Calculations with PBE in Quantum ESPRESSO give the formation energy, minimum direct gap and volume per atom of the 10 crystals that contain germanium shown in the table.

| crystal | structure | formation energy (eV/atom) | minimum direct gap (eV) | volume per atom (Å³) |
|---|---|---|---|---|
| Ti2GeO6 | C2 | -2.548 | 3.78 | 18.071 |
| TiGeO4 | P-42_1m | -2.271 | 1.49 | 10.234 |
| TiGe2O6 | C2 | -2.049 | 4.10 | 16.008 |
| Si2GeSnO8 | Immm | -1.973 | 2.18 | 9.545 |
| HfGe2SnO6 | P4/mmm | -1.562 | 1.62 | 13.600 |
| ZrSi4GeN8 | Pm | -0.877 | 2.61 | 12.032 |
| ZrZn4Si2GeN8 | P1 | -0.609 | 2.76 | 11.653 |
| K2Hg3Ge2S8 | C2 | -0.546 | 2.04 | 27.986 |
| Ag2GePbSe4 | I-4 | -0.240 | 1.02 | 29.666 |
| SiGe5N8 | F-43m | -0.050 | 1.92 | 9.939 |

The volume per atom ranges from 9.545 Å³ for Si2GeSnO8 to 29.666 Å³ for Ag2GePbSe4. The volume per atom and the formation energy show no clear relation in this table. Split the table into the 4 crystals that contain silicon and the rest. The mean volume per atom is 10.792 Å³ for the first group and 19.261 Å³ for the second.